# Exercise: comparing mean nearest-neighbour distance and maximum zone-centre phonon frequency without LO shift across crystals that contain cadmium

Here are 8 crystals that contain cadmium together with their mean nearest-neighbour distance and maximum zone-centre phonon frequency without LO shift. These values are calculated, not measured: the method is r2SCAN, and the program is VASP 6.6.1. The mean atomic mass is not a result of the calculations. It follows directly from the chemical formula.

| crystal | mean atomic mass (u) | mean nearest-neighbour distance (Å) | max. phonon at Γ, no LO shift (cm⁻¹) |
|---|---|---|---|
| CdPbTeSe (Pmm2) | 131.55 | 2.8003 | 157.15 |
| HfCd2 (cubic Laves) | 134.44 | 2.9607 | 255.30 |
| CdO (P4_2/mnm) | 64.20 | 2.1730 | 499.65 |
| Cd3HgTeSe3 (P3m1) | 112.79 | 2.6884 | 186.41 |
| CdO2 (Pa-3) | 48.14 | 1.7697 | 874.91 |
| ZrCdCu2Se4 (I-42m) | 80.83 | 2.4787 | 266.58 |
| CaCd2P2 (P-3m1) | 65.37 | 2.6964 | 256.51 |
| HgCdSe2 (Cm) | 117.74 | 2.6642 | 181.53 |

Of all the crystals listed, HfCd2 has the largest mean nearest-neighbour distance, 2.9607 Å, while CdO2 has the smallest, 1.7697 Å. Now compare mean nearest-neighbour distance with mean atomic mass. On the whole, the crystals with a larger mean nearest-neighbour distance are also the ones whose mean atomic mass is higher. Compare CaCd2P2 and HgCdSe2. CaCd2P2 has the larger mean nearest-neighbour distance, 2.6964 Å against 2.6642 Å. But its mean atomic mass, 65.37 u, is lower than the 117.74 u of HgCdSe2. Compare CaCd2P2 and HgCdSe2. Their mean nearest-neighbour distance is nearly the same (2.6964 Å and 2.6642 Å), but their mean atomic mass differs clearly: 65.37 u against 117.74 u.

As always with such calculations, they do not show whether all of these crystals can be made, and some have only been studied on paper.